Here are 11 crystals that contain bismuth with their mean nearest-neighbour distance and minimum direct gap. Every value comes from a WC calculation run in GPAW.

| crystal | structure | mean nearest-neighbour distance (Å) | minimum direct gap (eV) |
|---|---|---|---|
| LaAl2BiO6 | P4/mmm | 2.04 | 3.2 |
| Rb2KBiF6 | Fm-3m | 2.50 | 4.8 |
| YNiBi | half-Heusler | 2.77 | 0.8 |
| Li2NbBiO6 | R3 | 1.98 | 1.8 |
| ScNiBi | half-Heusler | 2.67 | 1.1 |
| KCaBi | P4/nmm | 3.32 | 1.1 |
| Bi2SeO2 | I4/mmm | 2.50 | 1.4 |
| RbBiTe2 | R-3m | 3.26 | 1.2 |
| ZrCoBi | half-Heusler | 2.66 | 1.7 |
| RbBiS2 | R-3m | 2.95 | 1.6 |
| KMgBi | P4/nmm | 3.21 | 0.5 |

Of all the crystals here, KCaBi has the largest mean nearest-neighbour distance (3.32 Å) and Li2NbBiO6 the smallest (1.98 Å). Here minimum direct gap and mean nearest-neighbour distance pull in opposite directions. Where the minimum direct gap is larger, the mean nearest-neighbour distance is usually smaller. Compare RbBiTe2 with YNiBi. RbBiTe2 has a larger minimum direct gap, 1.2 eV against 0.8 eV, and still its mean nearest-neighbour distance, at 3.26 Å, is larger than that of YNiBi, at 2.77 Å.